## Calculated distance to the site's neighbours and change in volume per atom for point defects in crystals that contain oxygen

The table below lists the distance to the site's neighbours and change in volume per atom of 13 point defects in crystals that contain oxygen, all calculated with SevenNet-0 in SevenNet 0.13.0.

```
crystal	crystal structure	defect	mean distance to neighbours (Å)	change in volume (%)
TiO2	I4/mmm	12.5% Cl	2.4322	11.24
Zn2BiSbO6	R-3	Se-doped, cell of 30 atoms	2.5667	4.82
YAlO3	P3m1	8.33% N	1.8353	2.33
Sr4TaAlO8	C2/m	12.5% N	2.0157	1.80
SnSiO4	Cmmm	F-doped, +0.8% biaxial strain in the (001) plane, cell of 24 atoms	1.8342	1.48
Na6BrClO2	Fm-3m	I-doped, cell of 40 atoms	3.2976	1.45
LuScAl2O6	P-3m1	N-doped, cell of 30 atoms	1.8936	0.87
Si3GeO8	C2/m	6.25% N	1.8594	0.77
MgZnO2	Cm	12.5% Fe	2.0393	0.41
Nb4O5	P4_2/nmc	N-doped, cell of 36 atoms	2.1534	0.03
LaTaO4	P2_1/c	Mo-doped, cell of 24 atoms	2.0133	-0.08
PbTiO3	Cmm2	16.7% In, +1% biaxial strain in the (110) plane	2.2999	-0.27
LaAlO3	R-3c	Eu-doped, cell of 40 atoms	2.7014	-0.33
```

There is no clear trend linking the distance to the site's neighbours to the change in volume per atom in this set. The change in volume per atom ranges from -0.33 % for Eu-doped LaAlO3 up to 11.24 % for TiO2 with 12.5% Cl.